Table of band gaps for crystals of space group P3_221

We calculated the band gaps of 6 crystals of space group P3_221 with G0W0@PBEsol in VASP. The results are collected in the table below. All structures had first been relaxed with PBE. The properties were then calculated with another method. Only the mean atomic mass does not come from the calculations. It is computed from the formula.

| crystal | mean atomic mass (u) | band gap (eV) |
|---|---|---|
| GeO2 | 34.88 | 5.7 |
| Te | 127.60 | 0.4 |
| Se | 78.97 | 1.6 |
| HgTe | 164.09 | 1.1 |
| S | 32.06 | 4.5 |
| SiO2 | 20.03 | 8.7 |

- When the crystals are compared by mean atomic mass, those with a higher mean atomic mass mostly have a smaller band gap.
- Compare GeO2 and S. GeO2 has the higher mean atomic mass, 34.88 u against 32.06 u. Its band gap, however, is larger: 5.7 eV against 4.5 eV.
- Among these crystals, the band gap ranges from 0.4 eV for Te to 8.7 eV for SiO2.